Antimony-doped crystals: substitution energy, change in volume per atom, distance to the site's neighbours and maximum gap near the Fermi level

The entries in the table are the substitution energy, change in volume per atom, distance to the site's neighbours and maximum gap near the Fermi level of 8 antimony-doped crystals, computed with r2SCAN in the unnamed plane-wave code.

```
crystal    crystal structure                      defect  substitution energy (eV)  change in volume (%)  mean distance to neighbours (Å)  max. gap near the Fermi level (eV)
ScIn3S6                   R3  Sb-doped, cell of 30 atoms                      2.87                 2.835                           2.8929                               0.647
BP                  wurtzite  Sb-doped, cell of 72 atoms                      2.64                 1.320                           2.1602                               1.162
CuCSN                    R3m  Sb-doped, cell of 32 atoms                      1.88                 3.765                           2.0841                               1.773
SnO2                    Pbcn  Sb-doped, cell of 24 atoms                      1.85                 1.736                           2.0386                               1.546
HgZnTe2                I-42d  Sb-doped, cell of 32 atoms                      1.24                -0.297                           2.6637                               0.488
Ti3Pb2O8                C2/m  Sb-doped, cell of 26 atoms                      1.19                 0.914                           1.9902                               1.885
HfSn3SeS7                R3m  Sb-doped, cell of 48 atoms                      0.92                 0.158                           2.6304                               0.482
CaP                    P-62m  Sb-doped, cell of 72 atoms                      0.81                 0.805                           2.5776                               0.575
```

If the crystals are compared in pairs, the one with the larger distance to the site's neighbours mostly has the smaller maximum gap near the Fermi level. Sb-doped ScIn3S6 and Sb-doped HfSn3SeS7 go against this trend. Sb-doped ScIn3S6 has the larger distance to the site's neighbours of the two (2.8929 Å against 2.6304 Å), yet its maximum gap near the Fermi level, 0.647 eV, is larger than that of Sb-doped HfSn3SeS7, 0.482 eV.

Each defect is neutral, and its energy is given for atoms exchanged with the pure elements.